## Mean nearest-neighbour distance, bulk modulus, maximum zone-centre phonon frequency without LO shift and minimum optical phonon frequency of crystals of space group P6_3mc

Calculated values of the mean nearest-neighbour distance, bulk modulus, maximum zone-centre phonon frequency without LO shift and minimum optical phonon frequency are reported for 12 crystals of space group P6_3mc. UPET was used throughout, with PET-MAD-S 1.6 as the method.

| crystal | mean nearest-neighbour distance (Å) | bulk modulus (GPa) | max. phonon at Γ, no LO shift (cm⁻¹) | min. optical phonon at Γ (cm⁻¹) |
|---|---|---|---|---|
| K6HgTe4 | 3.2218 | 15.1 | 144.9 | 31.6 |
| NaCdP | 2.6524 | 31.8 | 266.6 | 32.8 |
| NaHgP | 2.6454 | 29.5 | 222.7 | 20.9 |
| ZnTlGe | 2.5854 | 42.5 | 224.8 | 13.8 |
| Ge3Pb | 2.5493 | 51.8 | 254.4 | 29.3 |
| NaZnP | 2.4995 | 40.6 | 327.3 | 35.7 |
| Ti2WSiC2 | 2.2009 | 194.2 | 648.7 | 65.6 |
| Ti2MoSiC2 | 2.1998 | 186.8 | 634.3 | 79.8 |
| Ti2VSiC2 | 2.1597 | 183.5 | 642.9 | 96.0 |
| Al5AsC3 | 2.0462 | 124.1 | 879.0 | 41.9 |
| TiGeC2 | 1.9849 | 161.2 | 723.0 | 94.3 |
| SiC | 1.8860 | 205.9 | 906.6 | 191.0 |

The highest bulk modulus in the table is found for SiC (205.9 GPa), and the lowest for K6HgTe4 (15.1 GPa). Crystals with a larger mean nearest-neighbour distance tend to have a lower bulk modulus. Contrary to this tendency, Ti2WSiC2 has a larger mean nearest-neighbour distance than Al5AsC3 (2.2009 Å against 2.0462 Å), while its bulk modulus is higher (194.2 GPa against 124.1 GPa). For NaZnP 40.6 GPa, NaCdP 31.8 GPa, NaHgP 29.5 GPa, where one element is replaced by the next heavier member of its group, the bulk modulus becomes smaller at each step.